We calculated the elastic constant C44, density and volume per atom of 14 crystals of three elements with SevenNet-l3i5, using SevenNet, and the results are collected in the table. The column for mean atomic mass is determined by the formula alone, not by the calculations.

| crystal | structure | mean atomic mass (u) | C44 (GPa) | density (g/cm³) | volume per atom (Å³) |
|---|---|---|---|---|---|
| NiIrGe | P4/nmm | 107.8 | 17.36 | 13.285 | 13.5 |
| Al2InSb3 | P3m1 | 89.0 | 13.03 | 4.583 | 32.3 |
| HfSnS4 | P-42_1m | 70.9 | 25.35 | 5.050 | 23.3 |
| GaNi6Sn | P-6m2 | 67.6 | 46.37 | 9.188 | 12.2 |
| CdGeN2 | P3m1 | 53.3 | 44.48 | 6.320 | 14.0 |
| La2Zr2O7 | Fd-3m | 52.0 | 80.02 | 5.883 | 14.7 |
| VAl2Ge | P4/mmm | 44.4 | 29.45 | 4.915 | 15.0 |
| HfCrF6 | Fm-3m | 43.1 | 7.56 | 4.063 | 17.6 |
| Al5As3P2 | R3m | 42.2 | 30.15 | 3.142 | 22.3 |
| ScInO3 | P3m1 | 41.6 | 59.04 | 5.635 | 12.2 |
| VCoSi4 | R-3m | 37.0 | 107.82 | 4.453 | 13.8 |
| Ca3ZnO4 | Pm-3m | 31.2 | 69.38 | 3.918 | 13.2 |
| Si4SnC5 | R3m | 29.1 | 95.73 | 4.174 | 11.6 |
| Ti3AlN4 | Pm-3m | 28.3 | 137.04 | 4.987 | 9.4 |

- No crystal in the table exceeds Ti3AlN4 in elastic constant C44, which reaches 137.04 GPa there, and none falls below HfCrF6, at 7.56 GPa.
- As a rule, though not a strict one, the crystals with a higher mean atomic mass are those with a lower elastic constant C44.
- GaNi6Sn does not fit this tendency: its mean atomic mass is higher than that of HfCrF6 (67.6 u against 43.1 u), yet its elastic constant C44 is higher (46.37 GPa against 7.56 GPa).